For each of 12 crystals that contain nickel, the formation energy, maximum atomic spin moment, density of states near the Fermi level and degree of spin polarisation near the Fermi level were calculated with PBE, using SIESTA, and are entered in the table.

| crystal | structure | formation energy (eV/atom) | max. spin moment of an atom (μB) | DOS within 0.2 eV of the Fermi level (states/eV per atom) | degree of spin polarisation (%) |
|---|---|---|---|---|---|
| La2AlNiO6 | R-3 | −2.75 | 0.802 | 0.3 | 100 |
| Ni7Au | P4/mmm | 0.07 | 0.685 | 1.8 | 81 |
| Fe2CoNi | P4/mmm | −0.02 | 2.858 | 1.2 | 73 |
| CoNiPdPt | Pmmm | −0.01 | 2.005 | 1.5 | 73 |
| Co3Ni2Cu2 | I4mm | 0.04 | 1.719 | 1.0 | 66 |
| Co2Ni3O5 | R-3m | −0.59 | 2.560 | 1.0 | 50 |
| MnFeNi5Pd | P4/mmm | −0.10 | 3.437 | 0.7 | 46 |
| Fe3NiP4 | Cm | −0.32 | 0.947 | 0.5 | 36 |
| CrNiTe2 | P-3m1 | −0.02 | 3.070 | 0.7 | 31 |
| Mn2InNi4Sb | R-3m | −0.10 | 3.604 | 0.6 | 26 |
| La2CoNiS6 | R-3 | −1.28 | 0.656 | 0.6 | 25 |
| Hf2CoNi3Si4 | C222 | −0.75 | 0.598 | 0.5 | 3 |

In crystals whose formation energy is higher, the density of states near the Fermi level is mostly higher. Mn2InNi4Sb goes against this: its formation energy is higher than that of Co2Ni3O5 (−0.10 eV/atom against −0.59 eV/atom), yet its density of states near the Fermi level of 0.6 states/eV per atom is lower than the 1.0 states/eV per atom of Co2Ni3O5. Range of formation energy: from −2.75 eV/atom for La2AlNiO6 up to 0.07 eV/atom for Ni7Au. Not all of these crystals need be possible to make. The calculations do not settle that, and some exist only on paper.